Crystals of space group C2: volume per atom and band gap

Below are 7 crystals of space group C2 with their volume per atom and band gap. All values were calculated with PBEsol using VASP 6.6.1.

```
crystal         volume per atom (Å³)  band gap (eV)
BiSbSe3                        27.01            0.3
SnO2                           26.91            2.3
Ge2Se3S                        26.01            1.4
Al2GaIn3Sb4As2                 23.35            0.0
CdHgAs2P2                      23.30            0.0
TaInAs                         18.89            0.0
Zr2Ti2Si5Ge3                   15.66            0.0
```

Of all the entries, BiSbSe3 has the largest volume per atom, at 27.01 Å³. The smallest volume per atom, 15.66 Å³, is found for Zr2Ti2Si5Ge3. As a tendency, a larger volume per atom goes with a larger band gap. BiSbSe3 and SnO2 run against this: BiSbSe3 has the larger volume per atom (27.01 Å³ against 26.91 Å³), yet its band gap is smaller, 0.3 eV against 2.3 eV. A similar volume per atom does not mean a similar band gap. For BiSbSe3 and SnO2 the volume per atom is 27.01 Å³ and 26.91 Å³, but the band gap is 0.3 eV and 2.3 eV.